**Computed values of ionisation energy, surface energy, minimum direct gap and electron affinity for films with (10-10) faces**

The following values of ionisation energy, surface energy, minimum direct gap and electron affinity were computed for 8 films with (10-10) faces. All calculations were performed with PBE in VASP.

```
crystal          crystal structure    film  ionisation energy (eV)  surface energy (J/m²)  minimum direct gap (eV)  electron affinity (eV)
LiZnSb(10-10)               P6_3mc   7.7 Å                     4.0                  0.725                     0.54                     3.8
CdSn2Te3(10-10)              P-3m1   7.8 Å                     4.6                  0.245                     0.69                     4.1
Sn2PbS3(10-10)               P-3m1  14.5 Å                     4.8                  0.208                     0.76                     4.0
PbS(10-10)                  P6_3mc   3.6 Å                     4.2                  0.293                     0.86                     3.4
CuCl(10-10)               wurtzite  13.3 Å                     5.3                 -0.128                     1.14                     4.2
Sc2AlN3(10-10)               P-3m1   5.4 Å                     4.9                  2.391                     1.84                     3.1
MgTe(10-10)                 P6_3mc   8.0 Å                     5.6                  0.334                     2.07                     3.7
MgO(10-10)                wurtzite   5.7 Å                     5.6                  1.247                     3.03                     2.7
```

At one end of the range lies Sc2AlN3(10-10), whose surface energy of 2.391 J/m² is the highest in the table. At the other end lies CuCl(10-10), with -0.128 J/m². A tendency can be seen in the table: where the surface energy is higher, the electron affinity is usually smaller. The trend does not hold for LiZnSb(10-10) and PbS(10-10): although LiZnSb(10-10) has the higher surface energy of the two (0.725 J/m² against 0.293 J/m²), its electron affinity of 3.8 eV is larger than the 3.4 eV of PbS(10-10).